This table collects calculated values for 15 films that contain cobalt. The properties shown are work function and maximum atomic spin moment, and every value comes from r2SCAN calculations in VASP 6.6.1. The atomic positions and cell shapes come from an earlier relaxation with PBEsol.

```
crystal          crystal structure                     film  work function (eV)  max. spin moment of an atom (μB)
SrCo2P2(101)                I4/mmm                    3.5 Å               4.444                              0.90
CoCu2(100)                  I4/mmm                    6.1 Å               4.402                              1.96
CoNi(11-20)                WC type                    4.9 Å               4.432                              2.09
CoPd(100)                     Pmmn                    6.6 Å               4.382                              2.23
Fe3Co2(010)                   Fmmm                    3.9 Å               4.849                              2.89
Fe2Co2NiPt(010)               Amm2                    3.6 Å               4.632                              3.14
TaCo3(0001)                      –  10 Å, Co at the surface               4.869                              1.34
TiCoO3(0001)                   R-3                   18.4 Å               4.577                              2.65
CoRh(11-20)                WC type                    7.9 Å               4.422                              2.22
FeCo(001)                     P2/c                    5.7 Å               4.264                              3.04
CoPt(001)                     P2/m                    6.5 Å               5.277                              2.11
Fe3Co(010)                    Immm                    4.0 Å               4.811                              2.90
CoNi2(0001)                  P-3m1                    6.0 Å               4.696                              1.91
FeCo8(100)                  I4/mmm                    7.4 Å               4.437                              2.79
GaCo3(0001)               P6_3/mmc                    6.1 Å               4.888                              1.84
```

In this table, the work function and the maximum atomic spin moment do not seem to be related in any clear way. It helps to compare groups. Among the 5 crystals that contain iron, the maximum atomic spin moment averages 2.95 μB, whereas the remaining crystals average 1.93 μB.